Computed mean nearest-neighbour distance and density across crystals of space group P4/mmm

Calculations with PBEsol in GPAW give the mean nearest-neighbour distance and density of 10 crystals of space group P4/mmm, collected in the table below. Unlike the other columns, the mean atomic mass needs no calculation, since the formula alone fixes it.

| crystal | mean nearest-neighbour distance (Å) | density (g/cm³) | mean atomic mass (u) |
|---|---|---|---|
| Zr2NiPd | 2.7780 | 8.514 | 87 |
| LuBi2ClO4 | 2.3702 | 8.968 | 87 |
| CoRh | 2.5605 | 11.111 | 81 |
| CsZn4AsP2 | 2.5826 | 5.155 | 66 |
| Co2IrSi3 | 2.4228 | 9.599 | 66 |
| Nb8N5 | 2.1517 | 8.393 | 63 |
| MgCdS2 | 2.6516 | 4.467 | 50 |
| CaYPS | 2.8026 | 3.598 | 48 |
| Li6BiSb | 2.8453 | 4.320 | 47 |
| LiAs | 2.8098 | 4.284 | 41 |

As a rule, the density falls as the mean nearest-neighbour distance rises in this table. The tendency has exceptions, among them CoRh and Nb8N5. Although the mean nearest-neighbour distance of CoRh is larger, at 2.5605 Å against 2.1517 Å, its density is higher: 11.111 g/cm³ against 8.393 g/cm³.